# Crystals that contain magnesium: elastic constant C44 and effective hole mass

The table below lists 15 crystals that contain magnesium with their elastic constant C44 and effective hole mass. All values were calculated with r2SCAN in VASP 6.6.1.

| crystal | C44 (GPa) | hole mass (mₑ) |
|---|---|---|
| MgAs2O6 (P-42_1m) | 94 | 2.35 |
| Mg4AsBr5 (P-62m) | 16 | 1.78 |
| MgS (P6_3mc) | 19 | 0.82 |
| Mg3Hg2S5 (I-4m2) | 27 | 0.60 |
| MgSn3C4N8 (R-3m) | 19 | 0.54 |
| MgCd5SeS5 (P31m) | 15 | 0.47 |
| Mg2InAgSe4 (I-42m) | 23 | 0.44 |
| Mg3CdTe4 (P-43m) | 19 | 0.40 |
| MgBe3Te4 (P-43m) | 35 | 0.35 |
| Mg3Hg2Te5 (I-4m2) | 20 | 0.32 |
| CaMg2As2 (P-3m1) | 43 | 0.29 |
| MgPbP2 (I-42d) | 36 | 0.21 |
| MgSnPbSe3 (P3m1) | 39 | 0.18 |
| MgBeHg2Te4 (P3m1) | 13 | 0.18 |
| MgHgGe2As4 (I-4) | 41 | 0.08 |

The highest elastic constant C44 in the table belongs to MgAs2O6 (94 GPa). The lowest elastic constant C44 belongs to MgBeHg2Te4 (13 GPa). Sorting by elastic constant C44 does not bring any clear order into effective hole mass for this set. Crystals that contain arsenic (4 of them) have a mean elastic constant C44 of 48 GPa, whereas the other crystals average 24 GPa.